Films with (100) faces: electron affinity and ionisation energy

The values in the following table are the electron affinity and ionisation energy of 12 films with (100) faces. I obtained them from WC calculations carried out in SIESTA 5.4.2. The structures used here had been relaxed beforehand with PBE, not with the method of the calculations themselves.

```json
[
  {"crystal": "SiGeO4(100)", "crystal structure": "Cmmm", "film": "9.2 Å", "electron affinity (eV)": 5.63, "ionisation energy (eV)": 7.80},
  {"crystal": "PdSeS(100)", "crystal structure": "Pca2_1", "film": "8.8 Å", "electron affinity (eV)": 4.58, "ionisation energy (eV)": 5.21},
  {"crystal": "In5As2P3(100)", "crystal structure": "I-4m2", "film": "6.4 Å", "electron affinity (eV)": 4.42, "ionisation energy (eV)": 4.95},
  {"crystal": "GaIn4Bi5(100)", "crystal structure": "I-4m2", "film": "7.2 Å", "electron affinity (eV)": 4.02, "ionisation energy (eV)": 4.05},
  {"crystal": "Ga5Sb4As(100)", "crystal structure": "Imm2", "film": "8.7 Å", "electron affinity (eV)": 3.87, "ionisation energy (eV)": 4.55},
  {"crystal": "ZrHfO4(100)", "crystal structure": "P2_1", "film": "5.1 Å", "electron affinity (eV)": 3.79, "ionisation energy (eV)": 7.21},
  {"crystal": "Ga4InAs5(100)", "crystal structure": "Imm2", "film": "8.3 Å", "electron affinity (eV)": 3.78, "ionisation energy (eV)": 4.92},
  {"crystal": "Mg2SiSnN4(100)", "crystal structure": "I-4", "film": "4.7 Å", "electron affinity (eV)": 3.58, "ionisation energy (eV)": 4.30},
  {"crystal": "Al2O3(100)", "crystal structure": "C2/m", "film": "5.8 Å", "electron affinity (eV)": 3.00, "ionisation energy (eV)": 7.14},
  {"crystal": "ZrO2(100)", "crystal structure": "P4_2/nmc", "film": "3.6 Å", "electron affinity (eV)": 2.67, "ionisation energy (eV)": 6.23},
  {"crystal": "LaAlO3(100)", "crystal structure": "I4/mcm", "film": "10.8 Å", "electron affinity (eV)": 2.44, "ionisation energy (eV)": 6.12},
  {"crystal": "HfO2(100)", "crystal structure": "P4_2/nmc", "film": "5.4 Å", "electron affinity (eV)": 2.02, "ionisation energy (eV)": 4.64}
]
```

Between electron affinity and ionisation energy there is no evident link in these data. The largest electron affinity in the table belongs to SiGeO4(100) (5.63 eV), the smallest to HfO2(100) (2.02 eV). The electron affinity hardly differs between ZrHfO4(100) (3.79 eV) and Ga4InAs5(100) (3.78 eV), yet the ionisation energy does: 7.21 eV against 4.92 eV.